I have now computed distance to the site's neighbours and change in volume per atom for 9 sodium-doped crystals with r2SCAN+SOC, running the unnamed code, and the results are collected in the following table.

| crystal | crystal structure | defect | mean distance to neighbours (Å) | change in volume (%) |
|---|---|---|---|---|
| HfC | rock salt | Na-doped, cell of 32 atoms | 2.432 | 0.69 |
| Sc2C | CdI2 type | Na-doped, cell of 27 atoms | 2.570 | 1.31 |
| Cu2ZnSnS4 | I-4 | Na-doped, cell of 32 atoms | 2.572 | 2.66 |
| W | bcc | Na-doped, cell of 32 atoms | 2.786 | 0.17 |
| KNbO3 | Amm2 | Na-doped, cell of 30 atoms | 2.838 | -0.73 |
| Au | fcc | Na-doped, cell of 27 atoms | 2.895 | 0.04 |
| Cu2HgSnTe4 | I-42m | Na-doped, cell of 32 atoms | 2.927 | 0.49 |
| Au5Sn | R32 | Na-doped, cell of 24 atoms | 2.931 | -0.78 |
| AuSn | NiAs type | Na-doped, cell of 32 atoms | 2.965 | -0.43 |

I see a general tendency for a larger change in volume per atom to go with a smaller distance to the site's neighbours. I note an exception in Na-doped Cu2ZnSnS4 compared with Na-doped HfC: its change in volume per atom is larger (2.66 % versus 0.69 %), while its distance to the site's neighbours is larger (2.572 Å versus 2.432 Å).

Na-doped Cu2HgSnTe4 and Na-doped KNbO3 break the tendency as well. In my results Na-doped Cu2HgSnTe4 has the larger change in volume per atom, 0.49 % against -0.73 % for Na-doped KNbO3, while its distance to the site's neighbours of 2.927 Å is larger than the 2.838 Å I obtained for Na-doped KNbO3. Na-doped Cu2ZnSnS4 comes out with the largest change in volume per atom in the table, 2.66 %, while the smallest change in volume per atom, -0.78 %, belongs to Na-doped Au5Sn.